Below are mean nearest-neighbour distance and surface energy of 8 films with (010) faces that contain tungsten. They come from PBE calculations run in VASP.

| crystal | crystal structure | film | mean nearest-neighbour distance (Å) | surface energy (J/m²) |
|---|---|---|---|---|
| ZrHfWN3(010) | Imm2 | 4.5 Å | 2.168 | 1.124 |
| W2Si3Ge(010) | Amm2 | 4.6 Å | 2.571 | 1.996 |
| TaWN2(010) | Pmc2_1 | 5.8 Å | 2.124 | 2.489 |
| NbW(010) | Cmme | 6.9 Å | 2.755 | 2.757 |
| WMo3(010) | Cmmm | 4.5 Å | 2.568 | 2.798 |
| TaWMo(010) | Fmm2 | 11.5 Å | 2.733 | 2.822 |
| NbW2(010) | Fmmm | 4.6 Å | 2.637 | 2.850 |
| WMoC(010) | P2_12_12 | 7.8 Å | 2.091 | 3.272 |

Between the surface energy and the mean nearest-neighbour distance, this table shows no clear connection.